**Calculated minimum direct gaps of crystals that contain lead**

This table gives calculated values of minimum direct gaps for 14 crystals that contain lead. The calculations were done with HSE06 in VASP. Before these calculations, the crystal structures were relaxed with a different method, rev-vdW-DF2. Bear in mind that the mean atomic mass needs no calculation of this kind, since it comes straight from the formula.

```
crystal     structure  mean atomic mass (u)  minimum direct gap (eV)
Pb2TeSe        P4/mmm                   155                     0.58
ZnPbSe2         P-6m2                   108                     0.61
PbBi2Te4         R-3m                   162                     0.82
Pb8Se7S          Pmmm                   140                     0.84
ZnPbTe2         P-6m2                   132                     1.11
GePbPBr        Pmn2_1                    98                     1.53
Sn2PbO3        P4/nmm                    82                     2.02
MgPbSeS         P-6m2                    86                     2.31
GePbO2         P4/nmm                    78                     2.42
SnPb3O4            Pm                   101                     2.45
CdPbO2           P4mm                    88                     2.87
SnPb3Br8        P-6m2                   115                     3.36
SnPbCl4          C2/m                    78                     3.67
ZrSn2Pb3O9       P4mm                    73                     3.87
```

The largest minimum direct gap in this table is that of ZrSn2Pb3O9, 3.87 eV, while the smallest is that of Pb2TeSe, 0.58 eV. The mean atomic mass and the minimum direct gap tend to move in opposite directions in this table, although not without exception. Not every pair follows this. The minimum direct gap of SnPb3Br8 (3.36 eV) is larger than that of Sn2PbO3 (2.02 eV), even though SnPb3Br8 has a higher mean atomic mass, 115 u against 82 u.